This table covers 7 films that contain carbon. It shows the density of states near the Fermi level and surface energy of each. The values were computed with PBE, using SIESTA.

```
crystal         crystal structure    film  DOS within 0.2 eV of the Fermi level (states/eV per atom)  surface energy (J/m²)
GeSnC2(11-20)                 R3m   6.8 Å                                                      0.182                  0.685
Fe3C2(110)                 I4/mmm   4.0 Å                                                      0.663                  0.885
VC(001)                 rock salt   6.3 Å                                                      0.597                  1.337
NbC(001)                rock salt  13.4 Å                                                      0.341                  1.463
Hf2CN(010)                   Pmmn   6.9 Å                                                      0.210                  1.686
Ta2NbSiC2(110)               I4mm   8.7 Å                                                      0.374                  1.760
TiTaAlC(11-20)             P6_3mc   7.7 Å                                                      0.606                  2.829
```

Of all crystals here, TiTaAlC(11-20) has the highest surface energy. Its value is 2.829 J/m². The lowest surface energy is that of GeSnC2(11-20), at 0.685 J/m². The density of states near the Fermi level does not follow the surface energy in any clear way here.